# Calculated volume per atom and density of crystals of space group I-4

The table holds volume per atom and density for 8 crystals of space group I-4. The values come from PET-MAD-S 1.6+D3(BJ) calculations run in UPET.

| crystal | volume per atom (Å³) | density (g/cm³) |
|---|---|---|
| AlGaAu2S4 | 20.65 | 6.222 |
| ZnGePbSe4 | 29.13 | 5.384 |
| CaIn2Se4 | 28.59 | 4.858 |
| GaInAg2S4 | 22.63 | 4.847 |
| ZnSnPbSe4 | 30.65 | 5.473 |
| Al2CdS4 | 22.24 | 3.143 |
| AlGa4N5 | 11.08 | 5.634 |
| ZnSiPbSe4 | 28.48 | 5.135 |

- The highest density in the table belongs to AlGaAu2S4 (6.222 g/cm³), the lowest to Al2CdS4 (3.143 g/cm³).
- No clear link between volume per atom and density appears here.
- Density equals mean atomic mass over volume per atom. In units of u and Å³ this ratio must be multiplied by 1.6605 to give g/cm³.
- Mean density: 5.568 g/cm³ for the 3 crystals that contain gallium, 4.799 g/cm³ for the rest.
- Down the group, density rises at each step: ZnSiPbSe4 5.135 g/cm³, ZnGePbSe4 5.384 g/cm³, ZnSnPbSe4 5.473 g/cm³.